The table covers 14 crystals that contain manganese. Its columns give the formation energy and net spin moment per atom, as calculated with PBEsol in VASP.

```
crystal        structure  formation energy (eV/atom)  net moment per atom (μB)
Mn2NiAgSb2           R3m                        0.08                      1.47
MnNiSb6             C2/m                       -0.11                      0.13
MnFe2Ni2Pd            Cm                        0.01                      1.70
MnCoGe2           P6/mmm                       -0.23                      0.43
Mn3Cu3BiSb2         P3m1                        0.22                      1.44
MnZnTe2            P-6m2                        0.01                      1.22
NbMnN             I4_1md                       -0.58                      0.00
Ti2MnAl2FeCu2      P-4m2                       -0.28                      0.02
MnAgP              P-62m                        0.18                      1.18
MnCo2Ni3            C2/m                        0.00                      1.39
MnPb               P2_13                        0.53                      1.55
BaMnWSiO6          F-43m                       -1.81                      0.38
Mg3MnZn2O6          P3m1                       -2.05                      0.41
MnFe2Ni12Pd         R-3m                       -0.04                      0.99
```

Of the crystals in the table, MnFe2Ni2Pd has the largest net spin moment per atom, at 1.70 μB. NbMnN has the smallest, at 0.00 μB. Crystals with a larger net spin moment per atom mostly have a higher formation energy as well. MnFe2Ni2Pd and Mn3Cu3BiSb2 are an exception. MnFe2Ni2Pd has the larger net spin moment per atom (1.70 μB against 1.44 μB). Yet its formation energy is lower, at 0.01 eV/atom against 0.22 eV/atom.